### Table of product of resistivity and mean free path, Drude plasma energy, formation energy and mean nearest-neighbour distance for crystals that contain titanium

Below are 7 crystals that contain titanium, each with its product of resistivity and mean free path, Drude plasma energy, formation energy and mean nearest-neighbour distance as calculated with PBEsol in VASP 6.6.1.

| crystal | resistivity × mean free path (×10⁻¹⁶ Ω m²) | Drude plasma energy (eV) | formation energy (eV/atom) | mean nearest-neighbour distance (Å) |
|---|---|---|---|---|
| TiAl2Co (R3m) | 11.3 | 3.61 | -0.14 | 2.5302 |
| TiNbMo2 (C2/m) | 5.4 | 7.28 | -0.08 | 2.6954 |
| ZrTi2C3 (Immm) | 27.8 | 3.30 | -0.85 | 2.1777 |
| Ti2AlCu (I4/mmm) | 7.1 | 5.08 | -0.25 | 2.7306 |
| TiCrN (P3m1) | 12.6 | 3.92 | -1.01 | 1.9748 |
| TiNiSb (half-Heusler) | 10.7 | 3.63 | -0.54 | 2.5429 |
| TiMo3 (Cmmm) | 6.7 | 6.67 | -0.07 | 2.6896 |

The mean nearest-neighbour distance ranges from 1.9748 Å for TiCrN up to 2.7306 Å for Ti2AlCu. Crystals with a larger mean nearest-neighbour distance mostly have a smaller product of resistivity and mean free path. ZrTi2C3 and TiCrN go against this. ZrTi2C3 has the larger mean nearest-neighbour distance, 2.1777 Å to 1.9748 Å, while its product of resistivity and mean free path of 27.8 ×10⁻¹⁶ Ω m² is larger than the 12.6 ×10⁻¹⁶ Ω m² of TiCrN.